Results for crystals that contain aluminium: longitudinal speed of sound, formation energy and elastic constant C11

The 8 crystals that contain aluminium in the table below were calculated with LDA in GPAW, and for each we give the longitudinal speed of sound, formation energy and elastic constant C11.

```json
[
  {"crystal": "LiAlSn (half-Heusler)", "longitudinal speed of sound (km/s)": 4.94, "formation energy (eV/atom)": -0.234, "C11 (GPa)": 86.46},
  {"crystal": "Al3SbAs2 (P3m1)", "longitudinal speed of sound (km/s)": 5.39, "formation energy (eV/atom)": -0.332, "C11 (GPa)": 122.70},
  {"crystal": "GaAlAs2 (P3m1)", "longitudinal speed of sound (km/s)": 5.35, "formation energy (eV/atom)": -0.382, "C11 (GPa)": 137.38},
  {"crystal": "TiAlAu (half-Heusler)", "longitudinal speed of sound (km/s)": 5.15, "formation energy (eV/atom)": -0.511, "C11 (GPa)": 199.18},
  {"crystal": "Al4AsP3 (P-43m)", "longitudinal speed of sound (km/s)": 7.29, "formation energy (eV/atom)": -0.571, "C11 (GPa)": 127.61},
  {"crystal": "Al2Pt (antifluorite)", "longitudinal speed of sound (km/s)": 4.96, "formation energy (eV/atom)": -0.887, "C11 (GPa)": 193.27},
  {"crystal": "AlGaS3 (R3c)", "longitudinal speed of sound (km/s)": 6.77, "formation energy (eV/atom)": -0.953, "C11 (GPa)": 182.44},
  {"crystal": "ScAlGaN3 (P3m1)", "longitudinal speed of sound (km/s)": 9.41, "formation energy (eV/atom)": -1.363, "C11 (GPa)": 511.64}
]
```

As a rule, though not a strict one, the elastic constant C11 decreases as the formation energy increases. The trend does not hold for TiAlAu and AlGaS3. Although the formation energy of TiAlAu is higher (-0.511 eV/atom versus -0.953 eV/atom), its elastic constant C11 (199.18 GPa) is higher than that of AlGaS3 (182.44 GPa). Averaged over the 3 crystals that contain gallium, the formation energy is -0.899 eV/atom. For the remaining crystals it is -0.507 eV/atom. Of all the entries, LiAlSn reaches the highest formation energy (-0.234 eV/atom), while ScAlGaN3 has the lowest formation energy (-1.363 eV/atom).